The table below lists the Debye temperature and formation energy of 10 crystals that contain arsenic, all calculated with PET-MAD-S 1.6 in UPET.

| crystal | elastic Debye temperature (K) | formation energy (eV/atom) |
|---|---|---|
| Ba4Cu4SbAsP2 (Imm2) | 266.3 | -0.8736 |
| Al5In2SbAsP5 (Cm) | 371.4 | -0.5259 |
| Al3SbAs2 (P3m1) | 336.8 | -0.4604 |
| AlIn2As3 (I-4m2) | 271.8 | -0.4457 |
| Al3In3Sb2AsP3 (Aem2) | 298.1 | -0.4026 |
| Al2AsP (P-3m1) | 392.5 | -0.3573 |
| Al2In3Sb3As2 (R3m) | 236.3 | -0.2939 |
| In4Sb2AsP (P3m1) | 221.8 | -0.2584 |
| In6Sb2As2PN (Cm) | 228.0 | -0.1643 |
| TaCu3As2I2 (Cmm2) | 191.2 | -0.1511 |

There is a tendency here: the higher the Debye temperature, the lower the formation energy. It does not hold for every pair. Compared with Ba4Cu4SbAsP2, Al2AsP has the higher Debye temperature (392.5 K against 266.3 K), yet its formation energy of -0.3573 eV/atom is higher than the -0.8736 eV/atom of Ba4Cu4SbAsP2. The highest formation energy in this table is that of TaCu3As2I2, -0.1511 eV/atom, while the lowest is that of Ba4Cu4SbAsP2, -0.8736 eV/atom.